## Crystals of space group P-6m2: density of states near the Fermi level, minimum optical phonon frequency and elastic constant C12

The 11 crystals of space group P-6m2 in the table below are compared by their density of states near the Fermi level, minimum optical phonon frequency and elastic constant C12, which were computed with the unnamed code at the PBEsol level.

```
crystal    DOS within 0.2 eV of the Fermi level (states/eV per atom)  min. optical phonon at Γ (cm⁻¹)  C12 (GPa)
Ta2NbN3                                                          0.1                              132        216
Ta3V2N5                                                          0.1                               96        202
HfNb3N4                                                          0.2                               99        198
W2SiC                                                            0.3                              145        189
NbMo3N4                                                          0.3                              132        204
Nb4AlSiN2                                                        0.4                               86        148
SrCdSi                                                           0.4                               94         39
TiTaN2                                                           0.4                              182        190
Ti4AlSiN2                                                        0.4                              114         94
SrCdGe                                                           0.5                               48         37
TiV2CN2                                                          0.7                              194        184
```

The two ends of the range of elastic constant C12 are Ta2NbN3, with the highest elastic constant C12 of 216 GPa, and SrCdGe, with the lowest elastic constant C12 of 37 GPa. The density of states near the Fermi level and the elastic constant C12 appear to be inversely linked, since a higher density of states near the Fermi level generally comes with a lower elastic constant C12 in this set. Not all crystals fit this pattern, as the case of TiV2CN2 and SrCdSi shows: the density of states near the Fermi level of TiV2CN2 is higher (0.7 states/eV per atom against 0.4 states/eV per atom), while its elastic constant C12 is higher (184 GPa against 39 GPa). A mean elastic constant C12 of 180 GPa is found for the 8 crystals that contain nitrogen, against 88 GPa for all the others.

Calculations like these do not establish whether all of the crystals can be made in practice, and some of them exist only on paper.